The table lists the band gap and energy above the bulk of 8 sheets that contain indium, calculated with r2SCAN+D3(BJ) in GPAW.

```
crystal              form  band gap (eV)  energy above the bulk (J/m²)
ScInSe3          3 layers           0.00                          0.52
InSbTe3      single layer           0.00                          0.33
In2BiSbTe6       2 layers           0.16                          0.33
InSbTe2S     single layer           0.37                          0.35
InBi2SbTe6   single layer           0.75                          0.32
GaIn5Te3Se3      2 layers           1.39                          0.25
Ga5InSe6     single layer           2.40                          0.26
InBr3        single layer           3.59                          0.17
```

- The data showed a general tendency for the band gap to be smaller where the energy above the bulk was higher.
- The comparison of InSbTe2S with InSbTe3 ran counter to this: an energy above the bulk of 0.35 J/m² against 0.33 J/m² came with a band gap of 0.37 eV against 0.00 eV, so the band gap of InSbTe2S was larger.
- The highest energy above the bulk in the table was found for ScInSe3, at 0.52 J/m², and the lowest for InBr3, at 0.17 J/m².